### Crystals of three elements: calculated formation energies

Using VASP 6.6.1 with PBE, the formation energies were calculated for 8 crystals of three elements, and the table below presents them side by side. The mean atomic mass given in the table is not a result of the calculations but follows directly from the chemical formula.

| crystal | formation energy (eV/atom) | mean atomic mass (u) |
|---|---|---|
| Na3AuCl4 (I4/mmm) | −1.328 | 51 |
| Mo2AsP (Pmc2_1) | −0.386 | 74 |
| FePdSn2 (P6/mmm) | −0.188 | 100 |
| HoCo4Sn12 (Im-3) | −0.068 | 107 |
| Sc2PI3 (P4/mmm) | −0.921 | 84 |
| MoSn3S8 (R-3m) | −0.350 | 59 |
| TiMo2N3 (P6_3/mmc) | −0.802 | 47 |
| FePtSb (P-62m) | 0.123 | 124 |

A general trend links the two properties, in that a higher mean atomic mass usually comes with a higher formation energy. A counterexample is provided by Sc2PI3, whose mean atomic mass of 84 u is higher than the 59 u of MoSn3S8, while its formation energy (−0.921 eV/atom) is nevertheless lower than the −0.350 eV/atom of MoSn3S8. The 3 crystals that contain tin have a mean formation energy of −0.202 eV/atom, compared with −0.663 eV/atom for the remaining ones.